# Films that contain gallium: calculated net spin moment per atom and work function

We report the net spin moment per atom and work function of 9 films that contain gallium. Every value results from a calculation with PBEsol in VASP.

```
crystal          crystal structure                     film  net moment per atom (μB)  work function (eV)
GaNi6Si(111)                     –   8 Å, Si at the surface                     0.135               4.952
Ti2GaIn4(100)                    –  10 Å, Ga at the surface                     0.144               3.959
AlGaNi6(111)                     –   8 Å, Al at the surface                     0.186               4.934
MgMn2GaGe2(001)                  –  13 Å, Ga at the surface                     0.727               4.828
Ga2Fe3Ru3(110)                   –   8 Å, Ru at the surface                     0.882               4.785
MnGaNi2(100)                     –   8 Å, Mn at the surface                     1.044               4.558
MnGa(110)                   P4/mmm                    3.8 Å                     1.620               4.514
Mn2GaCo(110)                 F-43m                    4.0 Å                     2.093               4.305
GdMgGa(10-10)                P-62m                    6.3 Å                     2.527               3.080
```

The net spin moment per atom and the work function run in opposite directions: where the net spin moment per atom is larger, the work function is usually smaller. Ga2Fe3Ru3(110) and Ti2GaIn4(100) illustrate a departure: the net spin moment per atom is 0.882 μB for Ga2Fe3Ru3(110) and 0.144 μB for Ti2GaIn4(100), but the work function of Ga2Fe3Ru3(110) (4.785 eV) is larger than that of Ti2GaIn4(100) (3.959 eV). With 4.952 eV, GaNi6Si(111) reaches the largest work function of the set. GdMgGa(10-10) marks the other end with 3.080 eV.